Crystals of space group I-42m and their calculated minimum direct gaps

The following table gives minimum direct gaps for 15 crystals of space group I-42m. The values were obtained from r2SCAN calculations performed with GPAW 26.7.0. The structures used here are those obtained from an earlier relaxation with PBEsol. Unlike the other columns, the mean atomic mass is determined by the formula alone. These results do not indicate whether each crystal can actually be prepared. Some of the crystals exist only in calculations.

| crystal | minimum direct gap (eV) | mean atomic mass (u) |
|---|---|---|
| GaCd2AgTe4 | 0.97 | 114.10 |
| Ca2GaAgTe4 | 1.73 | 96.02 |
| MgZn3Te4 | 2.07 | 91.36 |
| MgZn3Se4 | 2.24 | 67.04 |
| CdCu2SnS4 | 0.27 | 60.81 |
| ZnCu2GeS4 | 0.77 | 49.17 |
| SrTi2PbO6 | 2.38 | 48.65 |
| BaHfAl2O6 | 3.87 | 46.58 |
| Zr2HfTiO8 | 4.04 | 44.73 |
| BaZrAl2O6 | 3.42 | 37.85 |
| LaYAl2O6 | 4.21 | 37.78 |
| NaLaTi2O6 | 2.56 | 35.36 |
| SrCaTi2O6 | 2.67 | 31.94 |
| KScTi2O6 | 2.46 | 27.58 |
| GaAl3N4 | 4.03 | 25.84 |

Of all entries, the minimum direct gap is largest for LaYAl2O6, at 4.21 eV, and smallest for CdCu2SnS4, at 0.27 eV. Crystals with a higher mean atomic mass tend to have a smaller minimum direct gap. The tendency does not hold for Zr2HfTiO8 and KScTi2O6. Although Zr2HfTiO8 has a higher mean atomic mass (44.73 u, against 27.58 u for KScTi2O6), its minimum direct gap of 4.04 eV is larger than the 2.46 eV of KScTi2O6. A further exception concerns Ca2GaAgTe4 and CdCu2SnS4. Ca2GaAgTe4 has the higher mean atomic mass (96.02 u against 60.81 u), yet its minimum direct gap (1.73 eV) is larger than that of CdCu2SnS4 (0.27 eV). ZnCu2GeS4 (mean atomic mass 49.17 u, minimum direct gap 0.77 eV) and SrTi2PbO6 (mean atomic mass 48.65 u, minimum direct gap 2.38 eV) are nearly matched in the first property and distinct in the second.